Computed elastic constant C11, elastic constant C12 and volume per atom of selected crystals that contain sodium

The elastic constant C11, elastic constant C12 and volume per atom of 7 crystals that contain sodium are given in the table below. None of these values is measured: each was calculated with PBE in VASP 6.6.1.

| crystal | structure | C11 (GPa) | C12 (GPa) | volume per atom (Å³) |
|---|---|---|---|---|
| NaNbO2 | P6_3/mmc | 353.01 | 104 | 11.363 |
| RbNaTa2O6 | P4/mmm | 410.78 | 82 | 13.031 |
| Na3NbSe4 | I-43m | 36.17 | 12 | 26.374 |
| NaLaPI | P4/mmm | 94.78 | 43 | 30.369 |
| NaInSe | P4/mmm | 30.63 | 16 | 31.949 |
| NaAgSe | I4/mmm | 20.35 | 22 | 32.502 |
| Na3CuI4 | P-43m | 17.11 | 13 | 40.572 |

In most cases a higher elastic constant C11 goes with a smaller volume per atom. RbNaTa2O6 goes against this. Its elastic constant C11 is higher than that of NaNbO2 (410.78 GPa against 353.01 GPa), yet its volume per atom is larger (13.031 Å³ against 11.363 Å³). The volume per atom is largest for Na3CuI4, at 40.572 Å³, and smallest for NaNbO2, at 11.363 Å³.